### Calculated formation energy and mean nearest-neighbour distance of crystals of space group Cmmm

For 9 crystals of space group Cmmm I calculated the formation energy and mean nearest-neighbour distance with r2SCAN, using VASP, and the following table sets out the results. The column with the mean atomic mass needs no calculation, since the formula already fixes it.

| crystal | formation energy (eV/atom) | mean nearest-neighbour distance (Å) | mean atomic mass (u) |
|---|---|---|---|
| Hf4CN | -1.10 | 2.244 | 123.3 |
| HfW7N8 | -0.10 | 2.105 | 98.6 |
| ZnHgO2 | -0.91 | 2.035 | 74.5 |
| BiSbO4 | -1.41 | 2.046 | 65.8 |
| InFe5 | 0.11 | 2.503 | 65.7 |
| Mg5ZnSe6 | -1.30 | 2.703 | 55.1 |
| BaSrZr2O6 | -3.63 | 2.228 | 50.3 |
| Sr3ZnO4 | -2.49 | 2.372 | 49.0 |
| AlInFe4B4 | -0.14 | 2.021 | 40.8 |

A plot of mean nearest-neighbour distance against formation energy for these crystals would show no clear trend. If we sort the table by mean nearest-neighbour distance, AlInFe4B4 comes at one end with 2.021 Å and Mg5ZnSe6 at the other with 2.703 Å.